**Computed elastic constant C44, mean nearest-neighbour distance, density of states near the Fermi level and product of resistivity and mean free path for crystals of two elements**

Here we collect the elastic constant C44, mean nearest-neighbour distance, density of states near the Fermi level and product of resistivity and mean free path of 6 crystals of two elements. Every value was calculated with LDA, using VASP.

```
crystal  structure  C44 (GPa)  mean nearest-neighbour distance (Å)  DOS within 0.2 eV of the Fermi level (states/eV per atom)  resistivity × mean free path (×10⁻¹⁶ Ω m²)
TiRu     CsCl type      93.62                                 2.62                                                       0.27                                       13.54
MgRh     CsCl type      86.40                                 2.64                                                       0.61                                        7.62
LiAg     CsCl type      39.20                                 2.64                                                       0.30                                        8.84
NiSi2     fluorite      78.37                                 2.32                                                       0.29                                       12.71
ScCd     CsCl type      66.78                                 2.98                                                       1.10                                       10.96
ZnCu     CsCl type     104.41                                 2.49                                                       0.24                                        6.89
```

The elastic constant C44 ranges from 39.20 GPa for LiAg up to 104.41 GPa for ZnCu. If you sort the crystals by elastic constant C44, the density of states near the Fermi level generally falls as you go, if not at every single step. Not all crystals follow this pattern. The elastic constant C44 is higher for MgRh (86.40 GPa) than for LiAg (39.20 GPa), whereas the density of states near the Fermi level of MgRh (0.61 states/eV per atom) is higher than that of LiAg (0.30 states/eV per atom).